### Calculated band gap and mean nearest-neighbour distance for films with (11-20) faces that contain fluorine

I ran PBEsol calculations in the unnamed code for 7 films with (11-20) faces that contain fluorine, and the table gives the resulting band gap and mean nearest-neighbour distance.

```
crystal              crystal structure                     film  band gap (eV)  mean nearest-neighbour distance (Å)
Ba3Ni3Cl4F14(11-20)                  –  11 Å, Cl at the surface           0.00                               2.0093
BaNiF6(11-20)                     R-3m                    7.3 Å           1.41                               1.8966
Sr4Ca6S5F10(11-20)                   –  10 Å, Sr at the surface           2.82                               2.4253
InF3(11-20)                       R-3c                    5.4 Å           3.52                               2.0024
RbSrCO3F(11-20)                  P-6m2                    7.9 Å           3.62                               1.8361
KSrCO3F(11-20)                   P-6m2                   13.1 Å           3.74                               1.8201
KYF4(11-20)                       R-3m                    6.0 Å           6.38                               2.2188
```

The smallest band gap belonged to Ba3Ni3Cl4F14(11-20) (0.00 eV) and the largest band gap to KYF4(11-20) (6.38 eV). The band gap did not follow the mean nearest-neighbour distance in any clear way here.